Crystals of space group C2/c that contain oxygen and their maximum atomic spin moment and band gap on the k-point mesh

Here are 16 crystals of space group C2/c that contain oxygen. The columns show maximum atomic spin moment and band gap on the k-point mesh. These are calculated values. The method is r2SCAN, and the program is VASP 6.6.1. The geometries were not relaxed in this step. They had been relaxed with PBE+U before. A gap below 0.1 eV counts as zero. The atomic mass values are not results of the calculations. They follow from the composition in the formula.

```
crystal     mean atomic mass (u)  max. spin moment of an atom (μB)  gap on the k-point mesh (eV)
Mn2Te3O8                      48                               4.5                          2.21
Li6MnNi2O6                    21                               4.5                          1.05
MnTlO2F2                      55                               3.8                          1.07
Ba3MnRhO6                     61                               3.8                          0.92
LiMn3Zn2O8                    31                               3.7                          0.17
Sr3MnTlO6                     56                               3.7                          0.35
LiCoMo2O8                     32                               3.0                          0.88
CrAgSi2O6                     31                               2.9                          2.06
CaMnSiO5                      25                               2.9                          1.07
CaCoSn2O6                     43                               2.7                          0.71
Cs3Cr2O2F7                    48                               2.1                          0.65
Rb3Cr2O2F7                    38                               2.1                          0.65
K3Cr2O2F7                     28                               2.1                          0.64
SrV4O7                        34                               1.9                          0.41
MgAl2Ni2O7                    26                               1.9                          1.19
BaSrNiO3                      55                               1.5                          1.40
```

Mn2Te3O8 has the largest band gap on the k-point mesh in the table, at 2.21 eV. LiMn3Zn2O8 has the smallest, at 0.17 eV. In this set, the band gap on the k-point mesh does not follow the maximum atomic spin moment in any clear way. A calculated result says nothing about synthesis. Some of these crystals have only been predicted.